# Calculated density of states near the Fermi level and volume per atom for crystals of four elements

This table contains calculated values of the density of states near the Fermi level and volume per atom for 8 crystals of four elements. The calculations were made with PBE in VASP 6.6.1. Unlike the other values, the mean atomic mass is obtained from the formula alone.

```
crystal      structure  mean atomic mass (u)  DOS within 0.2 eV of the Fermi level (states/eV per atom)  volume per atom (Å³)
Mg2VMnO6        P4/mmm                  25.0                                                        0.2                10.428
Sc3NiBC3            Cm                  30.1                                                        0.4                11.672
Al2Ni2PtRu        P4mm                  77.9                                                        0.9                12.968
ZrRuPb2O6       P4/mmm                  70.3                                                        0.3                13.722
Pd4Ir2SiGe2         Pm                 109.3                                                        0.4                15.332
CaLi4HgSn2        R-3m                  63.2                                                        0.4                21.014
AuBiSeS            R3m                 129.2                                                        0.2                23.389
YAgTeO            P3m1                  85.1                                                        0.3                23.489
```

Crystals with a larger volume per atom tend to have a higher mean atomic mass as well. An exception is CaLi4HgSn2: its volume per atom is larger than that of Al2Ni2PtRu (21.014 Å³ against 12.968 Å³), yet its mean atomic mass is lower (63.2 u against 77.9 u).